# Young's modulus and maximum zone-centre phonon frequency without LO shift for a set of crystals that contain tungsten

The table lists Young's modulus and maximum zone-centre phonon frequency without LO shift for 17 crystals that contain tungsten. All values were calculated with PBEsol in SIESTA 5.4.2.

| crystal | structure | Young's modulus (GPa) | max. phonon at Γ, no LO shift (cm⁻¹) |
|---|---|---|---|
| TaW2Mo | Pmmm | 339.3 | 256.3 |
| WSe3 | P-1 | 81.3 | 285.7 |
| ReW3 | Immm | 422.1 | 219.9 |
| Ti3WO8 | P2/m | 270.1 | 730.8 |
| Zn4WO7 | F-43m | 102.8 | 801.4 |
| HfW2 | cubic Laves | 264.9 | 279.0 |
| BaWO3 | cubic perovskite | 266.9 | 592.6 |
| WO3 | P4/nmm | 257.1 | 1044.4 |
| SrWO3 | cubic perovskite | 220.4 | 686.6 |
| WMoN2 | Pmm2 | 444.5 | 588.8 |
| WO3 | ReO3 type | 331.2 | 589.3 |
| ZnWN2 | P6_3/mmc | 394.2 | 737.9 |
| WGe | WC type | 261.4 | 273.8 |
| CaWO3 | cubic perovskite | 155.3 | 717.1 |
| TiTaW2 | Pmmm | 192.8 | 285.2 |
| WSi2 | P6_222 | 386.6 | 424.9 |
| WC | WC type | 717.7 | 622.4 |

At 1044.4 cm⁻¹, the maximum zone-centre phonon frequency without LO shift of WO3 (P4/nmm) is the highest in the table. The lowest is that of ReW3, at 219.9 cm⁻¹. Knowing the Young's modulus of a crystal here says little about its maximum zone-centre phonon frequency without LO shift. A mean maximum zone-centre phonon frequency without LO shift of 737.5 cm⁻¹ is found for the 7 crystals that contain oxygen, against 397.4 cm⁻¹ for the rest. Down one group of the periodic table, with all else fixed, the maximum zone-centre phonon frequency without LO shift decreases steadily: CaWO3 717.1 cm⁻¹, SrWO3 686.6 cm⁻¹, BaWO3 592.6 cm⁻¹.